## Maximum atomic spin moments for a set of crystals that contain strontium

Below are maximum atomic spin moments for 10 crystals that contain strontium, as obtained from calculations with HSEsol in the unnamed plane-wave code. Relaxation of the structures had been done separately with PBEsol. Mean atomic masses are derived from the formulas, not from the calculations.

```
crystal                mean atomic mass (u)  max. spin moment of an atom (μB)
Sr2AlFeO6 (P4/mmm)                    35.41                             2.946
SrRuO3 (Imma)                         47.34                             1.136
Sr2FeRuO6 (P4/mmm)                    42.81                             3.624
SrRuO3 (I4/mcm)                       47.34                             1.129
Sr3ZrTiRuO9 (P3m1)                    43.13                             1.143
Sr3Ti2RuO9 (P-3m1)                    40.24                             1.146
Sr2Fe2Se2OF2 (I4/mmm)                 55.43                             3.453
Sr2TiFeO6 (P4/mmm)                    37.49                             3.388
SrCaRu2O6 (I-42m)                     42.58                             1.129
SrEu (Cmmm)                          119.79                             7.280
```

In this table, mean atomic mass and maximum atomic spin moment appear unrelated. Separating the 6 crystals that contain ruthenium from the others gives mean maximum atomic spin moments of 1.551 μB and 4.267 μB, respectively.

Whether each of these crystals can actually be made is not established by calculations of this kind, and some are known only on paper.